The table lists band gap and ionisation energy for 7 films that contain hafnium. All values were calculated with HSE06 in the unnamed plane-wave code.

```
crystal           crystal structure   film  band gap (eV)  ionisation energy (eV)
HfCu2Se3(110)                  C2/m  3.7 Å          2.115                    6.22
Ba2HfSe4(100)                I4/mmm  5.1 Å          2.463                    5.23
Hf2CN4(10-11)                 P-3m1  8.5 Å          3.952                    6.23
La2MgHfO6(11-20)                R-3  8.6 Å          4.997                    6.62
HfGeO4(101)                  I4_1/a  8.8 Å          5.012                    7.22
ScHfTaO6(100)                P4_2nm  7.2 Å          5.057                    8.72
HfO2(110)                    P2_1/c  3.6 Å          5.476                    7.53
```

- Crystals with a larger band gap mostly have a higher ionisation energy as well.
- Compare Ba2HfSe4(100) and HfCu2Se3(110). For Ba2HfSe4(100), the band gap is 2.463 eV, for HfCu2Se3(110) it is 2.115 eV. So the band gap of Ba2HfSe4(100) is larger. But the ionisation energy of Ba2HfSe4(100), 5.23 eV, is lower than that of HfCu2Se3(110), 6.22 eV.
- For La2MgHfO6(11-20) and ScHfTaO6(100), the band gap is close: 4.997 eV and 5.057 eV. The ionisation energy, however, is 6.62 eV for La2MgHfO6(11-20) and 8.72 eV for ScHfTaO6(100).
- ScHfTaO6(100) has the highest ionisation energy in the table, 8.72 eV. The lowest ionisation energy belongs to Ba2HfSe4(100), with 5.23 eV.